For 21 phosphorus-doped crystals, the table gives the change in volume per atom, substitution energy and distance to the site's neighbours. The calculations used MACE-MPA-0 as implemented in MACE.

```json
[
  {"crystal": "LaCO", "crystal structure": "C2/m", "defect": "P-doped, cell of 24 atoms", "change in volume (%)": 1.9, "substitution energy (eV)": 0.8, "mean distance to neighbours (Å)": 1.6097},
  {"crystal": "La2C3", "crystal structure": "I-43d", "defect": "P-doped, cell of 40 atoms", "change in volume (%)": 1.8, "substitution energy (eV)": -1.0, "mean distance to neighbours (Å)": 1.7730},
  {"crystal": "RhB", "crystal structure": "NiAs type", "defect": "P-doped, cell of 32 atoms", "change in volume (%)": 1.7, "substitution energy (eV)": 0.2, "mean distance to neighbours (Å)": 2.2739},
  {"crystal": "TaSiC2", "crystal structure": "P6_3mc", "defect": "P-doped, cell of 32 atoms", "change in volume (%)": 2.9, "substitution energy (eV)": -0.2, "mean distance to neighbours (Å)": 2.2765},
  {"crystal": "BaRh2As2", "crystal structure": "I4/mmm", "defect": "P-doped, cell of 25 atoms", "change in volume (%)": -0.7, "substitution energy (eV)": -0.4, "mean distance to neighbours (Å)": 2.3438},
  {"crystal": "Si4Ge3C", "crystal structure": "P-43m", "defect": "P-doped, cell of 32 atoms", "change in volume (%)": -1.1, "substitution energy (eV)": -0.8, "mean distance to neighbours (Å)": 2.3477},
  {"crystal": "LaTaO4", "crystal structure": "Cmc2_1", "defect": "P-doped, cell of 24 atoms", "change in volume (%)": 2.4, "substitution energy (eV)": 7.0, "mean distance to neighbours (Å)": 2.3696},
  {"crystal": "Mg2TiO4", "crystal structure": "Imma", "defect": "P-doped, cell of 28 atoms", "change in volume (%)": 4.8, "substitution energy (eV)": 7.3, "mean distance to neighbours (Å)": 2.3873},
  {"crystal": "Zn2Cd2TeSe3", "crystal structure": "Pmm2", "defect": "P-doped, cell of 32 atoms", "change in volume (%)": -0.9, "substitution energy (eV)": 1.1, "mean distance to neighbours (Å)": 2.4146},
  {"crystal": "Hf4C3N", "crystal structure": "Pm-3m", "defect": "P-doped, cell of 32 atoms", "change in volume (%)": 2.2, "substitution energy (eV)": 1.2, "mean distance to neighbours (Å)": 2.4378},
  {"crystal": "ZrHf3C2N2", "crystal structure": "P4mm", "defect": "P-doped, cell of 32 atoms", "change in volume (%)": 2.2, "substitution energy (eV)": 1.1, "mean distance to neighbours (Å)": 2.4381},
  {"crystal": "ZrN", "crystal structure": "rock salt", "defect": "P-doped, cell of 32 atoms", "change in volume (%)": 2.3, "substitution energy (eV)": 2.0, "mean distance to neighbours (Å)": 2.4456},
  {"crystal": "Zr2HfCN2", "crystal structure": "P3m1", "defect": "P-doped, cell of 24 atoms", "change in volume (%)": 3.5, "substitution energy (eV)": 2.3, "mean distance to neighbours (Å)": 2.4481},
  {"crystal": "Mg2CdSe3", "crystal structure": "Cc", "defect": "P-doped, cell of 36 atoms", "change in volume (%)": 0.1, "substitution energy (eV)": 1.7, "mean distance to neighbours (Å)": 2.4650},
  {"crystal": "MgTe", "crystal structure": "wurtzite", "defect": "P-doped, cell of 36 atoms", "change in volume (%)": -1.0, "substitution energy (eV)": 0.8, "mean distance to neighbours (Å)": 2.4730},
  {"crystal": "Si5Sn", "crystal structure": "P3m1", "defect": "P-doped, cell of 24 atoms", "change in volume (%)": -0.3, "substitution energy (eV)": 0.1, "mean distance to neighbours (Å)": 2.4790},
  {"crystal": "Ta5AuS", "crystal structure": "F-43m", "defect": "P-doped, cell of 28 atoms", "change in volume (%)": 0.0, "substitution energy (eV)": 0.2, "mean distance to neighbours (Å)": 2.4857},
  {"crystal": "CdS", "crystal structure": "wurtzite", "defect": "P-doped, +0.75% biaxial strain in the (0001) plane, cell of 36 atoms", "change in volume (%)": 0.2, "substitution energy (eV)": 1.4, "mean distance to neighbours (Å)": 2.5018},
  {"crystal": "Si3Sn", "crystal structure": "R3m", "defect": "P-doped, +3% biaxial strain in the (0001) plane, cell of 28 atoms", "change in volume (%)": -0.3, "substitution energy (eV)": 0.1, "mean distance to neighbours (Å)": 2.5307},
  {"crystal": "Bi2SO2", "crystal structure": "I4/mmm", "defect": "P-doped, cell of 25 atoms", "change in volume (%)": 4.9, "substitution energy (eV)": 5.5, "mean distance to neighbours (Å)": 2.6072},
  {"crystal": "Nb3Te", "crystal structure": "Pm-3n", "defect": "P-doped, cell of 32 atoms", "change in volume (%)": -1.8, "substitution energy (eV)": -0.6, "mean distance to neighbours (Å)": 2.8984}
]
```

The change in volume per atom and the substitution energy tend to rise together. For P-doped La2C3 and P-doped MgTe the order is not as expected. P-doped La2C3 has a larger change in volume per atom (1.8 % against -1.0 %) and a lower substitution energy (-1.0 eV against 0.8 eV). A second deviation occurs for P-doped TaSiC2 and P-doped Mg2CdSe3. Although the change in volume per atom of P-doped TaSiC2 is larger (2.9 % against 0.1 %), its substitution energy is lower (-0.2 eV against 1.7 eV). P-doped Mg2TiO4 has the highest substitution energy, at 7.3 eV, and P-doped La2C3 the lowest, at -1.0 eV. Crystals that contain oxygen (4 of them) have a mean substitution energy of 5.2 eV, compared with 0.5 eV for the others. The defects are neutral. Their energies are for atoms exchanged with the pure elements.